# Results for crystals of space group P3m1 that contain carbon: density and lattice parameter a

The table lists the density and lattice parameter a of 7 crystals of space group P3m1 that contain carbon, calculated with r2SCAN in VASP 6.6.1. Unlike the other columns, the mean atomic mass is taken from the formula, not from the calculations.

```
crystal,density (g/cm³),a (Å),mean atomic mass (u)
Ta2W4CN5,15.666,2.8748,98.3
TaNbC,11.248,3.1307,95.3
HfNbW4C6,13.738,3.1472,89.9
Ge11C,5.320,3.9081,67.6
Ge2SnC3,6.070,3.3495,50.0
NbSi2C3,4.396,3.1663,30.9
NbCrSi3C5,4.249,3.1391,28.9
```

In most cases, where the mean atomic mass is higher, the density is higher too. The tendency does not hold for TaNbC and HfNbW4C6. Although TaNbC has a higher mean atomic mass (95.3 u, compared with 89.9 u), its density is lower: 11.248 g/cm³ against 13.738 g/cm³.

The volume per atom of TaNbC is 14.068 Å³, while that of HfNbW4C6 is 10.867 Å³. This difference outweighs the heavier atoms of TaNbC and makes it the less dense crystal. The density ranges from 4.249 g/cm³ for NbCrSi3C5 to 15.666 g/cm³ for Ta2W4CN5.